## Worked example: change in volume per atom, density of states near the Fermi level and distance to the site's neighbours of point defects in crystals that contain silicon

Using VASP at the r2SCAN level, we computed the change in volume per atom, density of states near the Fermi level and distance to the site's neighbours of 7 point defects in crystals that contain silicon. The table collects these results.

| crystal | crystal structure | defect | change in volume (%) | DOS within 0.4 eV of the Fermi level (states/eV per atom) | mean distance to neighbours (Å) |
|---|---|---|---|---|---|
| Si2GeC | P-4m2 | P-doped, cell of 32 atoms | 3.593 | 0.087 | 2.35 |
| NbV2WSi8 | Pmmm | Ti-doped, cell of 24 atoms | 1.345 | 0.318 | 2.62 |
| Si4GeSn3 | P-43m | 16.7% Sb | 0.617 | 0.244 | 2.64 |
| PdPtSi2 | Pmc2_1 | 25% Zn | 0.168 | 0.273 | 2.65 |
| PdPt3Si2Ge2 | Pm | 25% Al | −0.960 | 0.230 | 2.66 |
| Zr3TiSi4 | Pm | Al-doped, cell of 32 atoms | 0.742 | 0.334 | 2.73 |
| BaSi2 | P6/mmm | Ca-doped, cell of 36 atoms | −1.354 | 0.520 | 3.41 |

Crystals with a larger change in volume per atom mostly have a smaller distance to the site's neighbours, although this is a tendency rather than a strict rule. Compare Al-doped Zr3TiSi4 with PdPtSi2 with 25% Zn. Although Al-doped Zr3TiSi4 has the larger change in volume per atom of the two (0.742 % against 0.168 %), its distance to the site's neighbours of 2.73 Å is larger than the 2.65 Å of PdPtSi2 with 25% Zn. Of the crystals in the table, Ca-doped BaSi2 has the largest distance to the site's neighbours, 3.41 Å, and P-doped Si2GeC has the smallest, 2.35 Å. Split the table into the 3 crystals that contain germanium and the rest. The mean distance to the site's neighbours is 2.55 Å in the first group and 2.85 Å in the second.